### Calculated change in volume per atom and distance to the site's neighbours of point defects in crystals that contain mercury

For each of 15 point defects in crystals that contain mercury, the table gives the change in volume per atom and distance to the site's neighbours as calculated with PET-OMat-S in UPET.

```
crystal	crystal structure	defect	change in volume (%)	mean distance to neighbours (Å)
Mg2CdHgTe4	P3m1	In-doped, cell of 32 atoms	0.53	2.88
HgTe	zinc blende	6.25% Sb	-0.16	2.77
TaHg3	Cu3Au type	4.17% Pb	0.82	3.10
Zn3HgS4	Pm	16.7% Al, +2% biaxial strain in the (010) plane	1.09	2.33
HgPt2Se3	P-3m1	16.7% Sb	0.37	2.99
Hg4Te3Se	P-43m	In-doped, cell of 32 atoms	0.48	2.82
Hg4SeS3	P-43m	Bi-doped, cell of 32 atoms	2.88	2.83
Al2HgS4	P-42m	25% Cl	19.32	2.74
Cd2HgTe2S	P3m1	As-doped, cell of 24 atoms	-2.12	2.60
Hg6TeSe2S3	P3m1	16.7% P	-0.43	2.56
MgHgTeSe	P3m1	11.1% Al	-0.34	2.61
Mg2ZnHgO4	Pmmm	12.5% Sb, +1% biaxial strain in the (100) plane	3.71	2.41
Cd2HgTe2Se	Imm2	Sb-doped, cell of 30 atoms	0.16	2.76
Na4HgP2	R-3m	Ge-doped, cell of 28 atoms	1.56	2.53
CdHg2Te3	P3m1	As-doped, cell of 24 atoms	-2.03	2.62
```

The change in volume per atom ranges from -2.12 % for As-doped Cd2HgTe2S to 19.32 % for Al2HgS4 with 25% Cl. Sorting by distance to the site's neighbours does not bring the values of change in volume per atom into any recognizable order. Mean change in volume per atom: -0.49 % for the 8 crystals that contain tellurium, 4.25 % for the rest. Al2HgS4 with 25% Cl (distance to the site's neighbours 2.74 Å) and Sb-doped Cd2HgTe2Se (distance to the site's neighbours 2.76 Å) are nearly equal in distance to the site's neighbours but not in change in volume per atom, which is 19.32 % for Al2HgS4 with 25% Cl and 0.16 % for Sb-doped Cd2HgTe2Se.